### Reading a table of minimum direct gap, volume per atom and shear modulus for crystals that contain phosphorus

We calculated the minimum direct gap, volume per atom and shear modulus of 8 crystals that contain phosphorus with PBE+D3(BJ), running the calculations in GPAW 26.7.0. The table gathers the results.

```
crystal,structure,minimum direct gap (eV),volume per atom (Å³),shear modulus (GPa)
LiBeP,P4/nmm,1.624,12.307,50
Bi2PICl2,Pmn2_1,1.075,30.744,9
AlPTe2S2,C2,0.454,28.264,7
Al3AsP2,I-4m2,1.847,21.107,45
GaIn3P4,P-43m,0.825,24.158,35
In3AsP2,I-4m2,0.296,26.369,30
GaB3P4,P-43m,0.268,13.597,110
TiPBr,P3m1,1.211,20.749,27
```

A crystal with a higher shear modulus will, more often than not, have a smaller volume per atom. GaIn3P4 and TiPBr run against this tendency. GaIn3P4 has the higher shear modulus of the two (35 GPa and 27 GPa), while its volume per atom is larger (24.158 Å³ and 20.749 Å³). Scanning the shear modulus column, you will find the largest value for GaB3P4, at 110 GPa, and the smallest for AlPTe2S2, at 7 GPa.